Point defects in crystals that contain carbon: maximum atomic spin moment and maximum gap near the Fermi level

The table below gives calculated maximum atomic spin moment and maximum gap near the Fermi level for 7 point defects in crystals that contain carbon, obtained with SCAN as implemented in VASP. Structures were taken as relaxed with PBEsol prior to the calculations reported here.

```
crystal    crystal structure                                                             defect  max. spin moment of an atom (μB)  max. gap near the Fermi level (eV)
Pb2CBr2O3             P4/mbm                                         Te-doped, cell of 32 atoms                              0.42                                2.02
Si4SnC5                 P3m1                                   C interstitial, cell of 31 atoms                              0.39                                0.73
TiSi6C7                  R3m                                                            4.76% B                              0.34                                0.68
Na2PdC2                P-3m1  B-doped, −2% biaxial strain in the (0001) plane, cell of 30 atoms                              0.28                                0.47
CdCO3                   R-3c                                                              25% B                              0.22                                2.95
Al2CS                   P3m1                                         Sn-doped, cell of 36 atoms                              0.22                                1.06
Si7SnC8                  R3m                                                            12.5% N                              0.21                                0.61
```

Te-doped Pb2CBr2O3 has the largest maximum atomic spin moment of all entries, at 0.42 μB. At the other end is Si7SnC8 with 12.5% N, with 0.21 μB. The maximum atomic spin moment of a crystal here gives little indication of its maximum gap near the Fermi level.